This section turns to 16 crystals that contain gallium, whose shear modulus and volume per atom were computed with PET-OMAD-S as implemented in UPET 0.3.1 and are listed in the table that follows.

| crystal | shear modulus (GPa) | volume per atom (Å³) |
|---|---|---|
| AlGaAsP (Pm) | 39.84 | 21.5 |
| Al5Ga3As4P4 (Cm) | 33.80 | 22.0 |
| GaIn4Sb2P3 (Cm) | 25.28 | 27.5 |
| V2GaBiO8 (P-1) | 41.28 | 11.4 |
| AlGaIn3N5 (Cm) | 66.24 | 13.5 |
| Al3GaSb4 (P-43m) | 28.60 | 29.0 |
| GaB4As5 (Cm) | 84.55 | 15.1 |
| GaB12C2 (R-3m) | 181.46 | 7.8 |
| Ga4In3As7 (R3m) | 29.64 | 25.1 |
| GaInAg2Te4 (I-4) | 16.52 | 31.6 |
| GaCuRu (I4mm) | 46.50 | 12.9 |
| Ga3In2As3N2 (Imm2) | 39.66 | 19.4 |
| GaIn3Te4 (Pmmm) | 18.15 | 28.0 |
| Ga6SbAs2P3 (C2) | 39.57 | 22.2 |
| GaAlSb2 (Pmc2_1) | 26.53 | 28.8 |
| GaTlTeSe (Fmmm) | 12.34 | 27.6 |

Broadly speaking, the shear modulus falls as the volume per atom rises in this set, so that crystals with a larger volume per atom mostly show a lower shear modulus. Al3GaSb4 runs against this tendency: its volume per atom of 29.0 Å³ is larger than that of GaTlTeSe (27.6 Å³), yet its shear modulus, 28.60 GPa, is higher than the 12.34 GPa found for GaTlTeSe.

Another case runs against the trend. Although the volume per atom of GaB4As5 is larger than that of V2GaBiO8 (15.1 Å³ versus 11.4 Å³), the shear modulus of GaB4As5 is higher, at 84.55 GPa compared with 41.28 GPa. Taken as a group, the 3 crystals that contain tellurium show a mean volume per atom of 29.1 Å³, compared with 19.7 Å³ for the others. Of all the crystals listed, GaInAg2Te4 shows the largest volume per atom (31.6 Å³), while the smallest volume per atom belongs to GaB12C2 (7.8 Å³).